The following 12 films with (110) faces are listed with their ionisation energy and band gap, as calculated with PBEsol in the program CP2K 2026.2.

```
crystal        crystal structure                    film  ionisation energy (eV)  band gap (eV)
HfPtGe(110)         half-Heusler                   4.3 Å                   4.284           0.20
Al2SbAs(110)                   –  8 Å, Sb at the surface                   4.791           0.42
InAlN2(110)               P4/mmm                   8.8 Å                   3.908           0.53
CdGeAs2(110)               I-42d                   8.4 Å                   4.814           0.55
ZnO(110)                P4_2/mnm                  17.6 Å                   6.084           0.83
Y2ScInN4(110)               P4mm                  11.9 Å                   3.588           0.91
SrC2(110)                 I4/mmm                   5.8 Å                   4.638           1.75
NbNO(110)                 I4_1md                   8.4 Å                   6.624           1.85
GeS2(110)                  I-42d                  11.8 Å                   6.318           1.96
SiGe3(110)                  C2/m         3.8 Å, H-capped                   5.486           2.62
SiGeO4(110)               I4_1md                   4.3 Å                   8.830           3.16
Li3ICl2(110)              I4/mmm                  13.7 Å                   6.378           4.68
```

The highest ionisation energy in the table belongs to SiGeO4(110) (8.830 eV), the lowest to Y2ScInN4(110) (3.588 eV). As a rule, the crystals with the larger band gap are also those whose ionisation energy is higher. Y2ScInN4(110) and Al2SbAs(110) go against this tendency. The band gap of Y2ScInN4(110) is larger (0.91 eV against 0.42 eV), while its ionisation energy is lower: 3.588 eV against 4.791 eV. The 3 crystals that contain oxygen have a mean ionisation energy of 7.179 eV, compared with 4.912 eV for the others.